The following 7 point defects in crystals that contain niobium were calculated with r2SCAN in the unnamed plane-wave code, and the table reports their outward shift of the neighbours, density of states near the Fermi level, maximum shift of a host atom and defect formation energy.

| crystal | crystal structure | defect | mean outward shift of neighbours (Å) | DOS within 0.4 eV of the Fermi level (states/eV per atom) | max. shift of a host atom (Å) | defect formation energy (eV) |
|---|---|---|---|---|---|---|
| TaNb3N4 | Imm2 | Nb vacancy (site 1 of 2), cell of 31 atoms | 0.044 | 0.3 | 0.1 | 2.412 |
| Nb6BC3 | Amm2 | B-on-C antisite (next to 1 C and 8 Nb), cell of 30 atoms | -0.015 | 0.4 | 0.4 | -1.115 |
| TaNb2C3 | P2/m | Nb vacancy (site 3 of 3), cell of 23 atoms | 0.047 | 0.3 | 0.1 | 4.556 |
| ZrHf3Nb4N8 | P-6m2 | Zr-on-Hf antisite, cell of 32 atoms | 0.021 | 0.4 | 0.0 | -0.105 |
| Nb3Ag | P2/m | Ag vacancy, cell of 31 atoms | -0.038 | 0.8 | 0.2 | 2.327 |
| Ta5NbC3 | Cm | Nb-on-C antisite (next to 1 Nb and 5 Ta), cell of 36 atoms | 0.290 | 0.4 | 0.7 | 9.534 |
| TiNbCN | R3m | Nb-on-Ti antisite, cell of 28 atoms | 0.030 | 0.3 | 0.0 | 1.141 |

Crystals with a higher defect formation energy tend to have a larger outward shift of the neighbours as well, although the trend is not without exceptions. A case that does not fit is the comparison of the Ag vacancy in Nb3Ag (defect formation energy 2.327 eV, outward shift of the neighbours -0.038 Å) with the Zr-on-Hf antisite in ZrHf3Nb4N8 (defect formation energy -0.105 eV, outward shift of the neighbours 0.021 Å), where the higher defect formation energy is accompanied by a smaller outward shift of the neighbours. Among the crystals listed, the Nb-on-C antisite in Ta5NbC3 has the largest outward shift of the neighbours, at 0.290 Å, while the Ag vacancy in Nb3Ag has the smallest, at -0.038 Å.